Calculated formation energy, longitudinal speed of sound and Poisson's ratio for crystals of space group Pmm2

The table lists the formation energy, longitudinal speed of sound and Poisson's ratio of 13 crystals of space group Pmm2, calculated with MACE-MPA-0 in MACE 0.3.16.

| crystal | formation energy (eV/atom) | longitudinal speed of sound (km/s) | Poisson's ratio |
|---|---|---|---|
| TiSi2Ge4SnO16 | −2.17 | 8.432 | 0.2459 |
| TiNbN2 | −1.26 | 8.788 | 0.3107 |
| Nb7MoN8 | −0.96 | 7.733 | 0.2898 |
| Ti2Al3Rh | −0.56 | 6.484 | 0.3242 |
| ZrTaAl12WMo | −0.33 | 6.774 | 0.2473 |
| Ti7CoCu8 | −0.12 | 5.515 | 0.3395 |
| AlCuRu2 | −0.09 | 5.866 | 0.3374 |
| MnNi6Pt | −0.08 | 5.261 | 0.3207 |
| FeCoNi2 | −0.06 | 6.058 | 0.2910 |
| Mn2FeCo | 0.01 | 6.211 | 0.2894 |
| MnCo7 | 0.03 | 5.387 | 0.2545 |
| In3Ag3Sb2 | 0.04 | 2.687 | 0.3935 |
| Co2AgSn | 0.24 | 3.855 | 0.3496 |

Co2AgSn has the highest formation energy in the table, 0.24 eV/atom, and TiSi2Ge4SnO16 has the lowest formation energy, −2.17 eV/atom. Crystals with a higher longitudinal speed of sound mostly have a lower formation energy. The tendency does not hold for Mn2FeCo and Ti7CoCu8. Although Mn2FeCo has a higher longitudinal speed of sound (6.211 km/s against 5.515 km/s), its formation energy of 0.01 eV/atom is higher than the −0.12 eV/atom of Ti7CoCu8. The mean formation energy is −1.03 eV/atom among the 4 crystals that contain titanium and −0.13 eV/atom among the rest.